In this example we consider 7 films with (11-20) faces. For each of them the mean nearest-neighbour distance and surface energy were calculated at the EAM level using LAMMPS 22 Jul 2025, and the results are collected in the following table.

| crystal | crystal structure | film | mean nearest-neighbour distance (Å) | surface energy (J/m²) |
|---|---|---|---|---|
| Ag(11-20) | P6_3/mmc | 5.7 Å | 2.79 | 1.073 |
| FeCoNi(11-20) | P3m1 | 6.2 Å | 2.46 | 2.029 |
| AgPt(11-20) | R-3m | 9.7 Å | 2.66 | 1.825 |
| Al2NiCuPt(11-20) | P3m1 | 4.1 Å | 2.54 | 1.443 |
| AuPt(11-20) | WC type | 7.0 Å | 2.66 | 1.593 |
| NiCu(11-20) | R-3m | 8.7 Å | 2.49 | 2.783 |
| NiPd(11-20) | R-3m | 4.0 Å | 2.53 | 1.833 |

- There is a general tendency for the surface energy to be lower where the mean nearest-neighbour distance is larger.
- Not every crystal fits this picture. For AgPt(11-20) the mean nearest-neighbour distance is 2.66 Å, which is larger than the 2.54 Å of Al2NiCuPt(11-20), but for Al2NiCuPt(11-20) the surface energy is 1.443 J/m², and that of AgPt(11-20), 1.825 J/m², is higher.
- Among these crystals, the mean nearest-neighbour distance is largest for Ag(11-20) and smallest for FeCoNi(11-20), with values of 2.79 Å and 2.46 Å respectively.